This table collects the calculated mean nearest-neighbour distance and bulk modulus of 11 crystals of two elements. All values come from PBEsol calculations carried out in VASP.

```
crystal	mean nearest-neighbour distance (Å)	bulk modulus (GPa)
Ge3N4 (P6_3/m)	1.8355	188
CoGe (P2_13)	2.3609	185
AlP (NiAs type)	2.5142	110
ZnAg (CsCl type)	2.7006	114
RuBi2 (Pnnm)	2.7012	106
Li3Ga (Fm-3m)	2.7206	29
NbAg (P4/mmm)	2.7389	166
Ti2Ag (I4/mmm)	2.8060	125
Li3Cd (Fm-3m)	2.8429	25
YGa3 (Cu3Au type)	2.9759	76
NaSn3 (Cu3Au type)	3.3077	44
```

The highest bulk modulus in the table belongs to Ge3N4, at 188 GPa, and the lowest to Li3Cd, at 25 GPa. The mean nearest-neighbour distances and bulk moduli broadly run in opposite directions: crystals with a larger mean nearest-neighbour distance mostly show a lower bulk modulus. Compare NbAg with AlP: the mean nearest-neighbour distance is 2.7389 Å for NbAg and 2.5142 Å for AlP, so larger for NbAg, whereas the bulk modulus of NbAg, 166 GPa, is higher than that of AlP, 110 GPa. Although their mean nearest-neighbour distances are almost equal, at 2.8060 Å and 2.8429 Å, Ti2Ag and Li3Cd differ clearly in bulk modulus: 125 GPa against 25 GPa.